**Formation energy and mean nearest-neighbour distance of crystals of three elements**

Each row of the table is one of 8 crystals of three elements, and the columns give the formation energy and mean nearest-neighbour distance. These values were obtained by calculation with LDA in SIESTA.

```
crystal    structure  formation energy (eV/atom)  mean nearest-neighbour distance (Å)
CaMg14Zr       P-6m2                        0.03                               3.0862
Pt2TeSe3        P3m1                       -0.32                               2.5955
Ni4SiGe3          Pm                       -0.39                               2.2988
NaAu2N        P4/mmm                        0.28                               2.1442
In2Cu2Au        P3m1                       -0.04                               2.5771
Al4Ni2Mo3       C222                       -0.03                               2.5159
Bi3Se2S        P-3m1                       -0.25                               2.9742
Ga5As3P2         R3m                       -0.35                               2.3844
```

Knowing the mean nearest-neighbour distance of a crystal in this table tells you little about its formation energy. Start by finding the ends of the range. NaAu2N has the highest formation energy in the table, 0.28 eV/atom, and Ni4SiGe3 has the lowest formation energy, -0.39 eV/atom.